**Net spin moment per atom and degree of spin polarisation near the Fermi level of crystals that contain ruthenium**

VASP calculations at the r2SCAN level gave the net spin moment per atom and degree of spin polarisation near the Fermi level of the 17 crystals that contain ruthenium listed here. Geometries were relaxed with PBEsol in a preceding step. No calculation enters the mean atomic mass, which follows from the formula.

\begin{tabular}{lrrr}
\hline
crystal & mean atomic mass (u) & net moment per atom (μB) & degree of spin polarisation (\%) \\
\hline
ZrMn2Ru4Mo (R-3m) & 87.7 & 1.0 & 67.38 \\
La2AlRuO6 (P4/mmm) & 50.2 & 0.1 & 87.36 \\
CoNi2Ru3Si3 (I-4m2) & 62.6 & 0.4 & 28.16 \\
CoNiRu2 (P3m1) & 79.9 & 0.6 & 23.49 \\
Co3Rh3Ru2 (P3m1) & 86.0 & 0.9 & 31.17 \\
Co2RhRu (P4/mmm) & 80.5 & 1.3 & 1.13 \\
LaRu2BiO6 (R32) & 64.6 & 0.2 & 99.35 \\
AlRuBi2O6 (C2/m) & 64.2 & 0.1 & 86.47 \\
Co3Ni2Ru (Pmmm) & 65.9 & 1.3 & 45.67 \\
HfRuSn2O6 (P4/mmm) & 61.3 & 0.2 & 84.78 \\
CoNi2Ru (P3m1) & 69.3 & 0.8 & 26.27 \\
TaAlCoRu (Pmmm) & 92.0 & 0.2 & 89.26 \\
Co3Ni3Ru2 (P-4m2) & 69.4 & 1.3 & 17.94 \\
Sr2RuSnO6 (P4/mmm) & 49.1 & 0.2 & 90.73 \\
Co5NiRu2 (P4/mmm) & 69.4 & 1.3 & 33.38 \\
Ba2TaRuO6 (Fm-3m) & 65.3 & 0.1 & 99.77 \\
Ag3Ru (Cmmm) & 106.2 & 0.4 & 36.78 \\
\hline
\end{tabular}

Ba2TaRuO6 has the highest degree of spin polarisation near the Fermi level in the table (99.77 %), and Co2RhRu has the lowest (1.13 %). As a rule, a higher degree of spin polarisation near the Fermi level goes with a smaller net spin moment per atom in this table. Compare Co3Ni2Ru and CoNiRu2: the degree of spin polarisation near the Fermi level is 45.67 % against 23.49 %, the net spin moment per atom 1.3 μB against 0.6 μB, so Co3Ni2Ru combines a higher degree of spin polarisation near the Fermi level with a net spin moment per atom that is larger. The degree of spin polarisation near the Fermi level averages 91.41 % over the 6 crystals that contain oxygen and 36.42 % over all others. These results do not establish that each crystal can be made, and some of them exist only on paper.